For 18 crystals of space group I-42m, the density and volume per atom were calculated with PBEsol using VASP 6.6.1 and are given below. Unlike the other columns, the mean atomic mass is derived directly from the formula rather than calculated.

| crystal | density (g/cm³) | volume per atom (Å³) | mean atomic mass (u) |
|---|---|---|---|
| Mo3P | 9.3 | 14.25 | 80 |
| LuScIn2O6 | 7.1 | 12.73 | 55 |
| AlGaIn10N12 | 6.7 | 14.65 | 59 |
| KZr2BiO6 | 6.4 | 13.61 | 53 |
| LaSn2O6 | 6.1 | 14.34 | 52 |
| ZnCu2GeTe4 | 6.0 | 26.64 | 97 |
| Cs2HgSnTe4 | 6.0 | 38.07 | 137 |
| KScRu2O6 | 5.7 | 11.20 | 38 |
| AlIn3Sb4 | 5.4 | 33.19 | 107 |
| TiCu2HgS4 | 5.3 | 19.65 | 63 |
| NaNbAg2Te4 | 5.3 | 33.03 | 105 |
| NaAlCd2Te4 | 4.8 | 34.04 | 98 |
| KScZr2O6 | 4.7 | 12.72 | 36 |
| ZnIn2SnP4 | 4.7 | 23.82 | 67 |
| Al2GaAsN4 | 4.5 | 11.85 | 32 |
| Mg2GaCuSe4 | 4.3 | 23.76 | 62 |
| K2Li2HfTiN4 | 3.9 | 15.99 | 37 |
| Al3GaS4 | 3.0 | 19.62 | 35 |

A general tendency is observed for the volume per atom and the mean atomic mass to rise together. An exception is formed by Al3GaS4 and LuScIn2O6: Al3GaS4 has the larger volume per atom (19.62 Å³ against 12.73 Å³), yet its mean atomic mass is lower (35 u against 55 u). The 4 crystals that contain tellurium have a mean volume per atom of 32.95 Å³, against 17.24 Å³ for the remaining ones.